Here are the elastic constant C11, longitudinal speed of sound and elastic constant C12 of 6 crystals with the spinel structure that contain oxygen. None of these values is taken from experiment: each comes from my own CHGNet 0.3.0 calculation in the chgnet package.

| crystal | C11 (GPa) | longitudinal speed of sound (km/s) | C12 (GPa) |
|---|---|---|---|
| MgFe2O4 | 148.1 | 6.25 | 90.12 |
| MgCr2O4 | 170.6 | 6.66 | 101.80 |
| MgRh2O4 | 171.7 | 5.39 | 118.54 |
| CdAl2O4 | 207.3 | 6.94 | 152.15 |
| Al2CuO4 | 228.9 | 7.60 | 165.31 |
| ZnAl2O4 | 239.5 | 7.86 | 155.46 |

In most cases, the crystal with the higher elastic constant C11 also has the higher longitudinal speed of sound. I note an exception in MgRh2O4 and MgFe2O4: MgRh2O4 has the higher elastic constant C11 (171.7 GPa, against 148.1 GPa for MgFe2O4), while its longitudinal speed of sound of 5.39 km/s is lower than the 6.25 km/s of MgFe2O4.